Listed here are 10 point defects in crystals that contain nitrogen together with their change in volume per atom, substitution energy and maximum gap near the Fermi level. The values were computed with r2SCAN+rVV10 in the unnamed code.

| crystal | crystal structure | defect | change in volume (%) | substitution energy (eV) | max. gap near the Fermi level (eV) |
|---|---|---|---|---|---|
| YScGaN3 | P3m1 | Pb-doped, cell of 24 atoms | 3.18 | 7.4 | 0.291 |
| GaN | zinc blende | As-doped, cell of 54 atoms | 2.94 | 3.6 | 1.457 |
| AlN | zinc blende | Te-doped, cell of 54 atoms | 2.53 | 9.8 | 1.821 |
| BN | zinc blende | Si-doped, cell of 54 atoms | 2.30 | 5.4 | 4.693 |
| Ga6P5N | Cm | Sn-doped, cell of 36 atoms | 1.50 | 1.2 | 0.222 |
| TaNO | C2/m | Bi-doped, cell of 48 atoms | 1.30 | 7.6 | 1.677 |
| Sc2InN3 | P-3m1 | C-doped, cell of 24 atoms | 1.03 | 4.2 | 1.070 |
| CdSiN2 | Pna2_1 | O-doped, cell of 32 atoms | 0.99 | -1.2 | 1.648 |
| Ta3N5 | Cmcm | Zr-doped, cell of 48 atoms | 0.78 | 0.6 | 1.654 |
| YGa2N3 | P3m1 | Al-doped, cell of 24 atoms | -0.67 | -1.7 | 1.806 |

As a tendency, the crystals whose change in volume per atom is larger also show a higher substitution energy. As-doped GaN and Bi-doped TaNO do not follow the tendency. The change in volume per atom is 2.94 % for As-doped GaN and 1.30 % for Bi-doped TaNO, so larger for As-doped GaN, while the substitution energy of As-doped GaN (3.6 eV) is lower than that of Bi-doped TaNO (7.6 eV). The substitution energy ranges from -1.7 eV for Al-doped YGa2N3 to 9.8 eV for Te-doped AlN. All defects are taken as neutral. Their energies are given for exchange of atoms with the pure elements.